Results for crystals that contain indium: density and volume per atom

For 19 crystals that contain indium, the density and volume per atom were calculated in UPET 0.3.1 with PET-MAD-S 1.6+D3(BJ), and the table collects the results. The mean atomic mass needed no calculation beyond the formula.

```
crystal             mean atomic mass (u)  density (g/cm³)  volume per atom (Å³)
Ga3InSe4 (Cm)                       80.0            5.175                25.666
GaInSb2 (R3m)                      107.0            5.651                31.445
In5AsP4 (I-4m2)                     77.3            4.962                25.867
InI3 (P2_1/c)                      123.9            4.799                42.866
CaIn2Se4 (I-4)                      83.7            4.858                28.594
AlInB2P4 (Amm2)                     35.9            3.604                16.546
Rb2InAgCl6 (Fm-3m)                  60.6            3.633                27.712
AlInO3 (P6_3/mmc)                   38.0            5.846                10.783
ZnIn2S4 (P6_3mc)                    60.5            4.432                22.655
Y2InCu3O6 (C2/m)                    48.3            5.490                14.601
InAlSb2 (R3m)                       96.3            5.060                31.615
InSbTe2Se (Cm)                     114.2            6.279                30.188
In2SeS (P3m1)                       85.2            5.082                27.825
Al3InN4 (Pm)                        31.5            4.548                11.490
AlIn2BN4 (I-4)                      40.4            6.098                11.011
InSbSe (Pm)                        105.2            5.288                33.028
AlGa2InO6 (R3)                      37.7            6.262                10.004
Al2InN3 (P3m1)                      35.1            4.879                11.959
NbInC2 (P6_3mc)                     57.9            6.324                15.212
```

Where the mean atomic mass was higher, the volume per atom was usually larger too. This did not hold for AlInO3 and Al2InN3. AlInO3 had a higher mean atomic mass (38.0 u, against 35.1 u for Al2InN3), and yet its volume per atom was smaller: 10.783 Å³ against 11.959 Å³.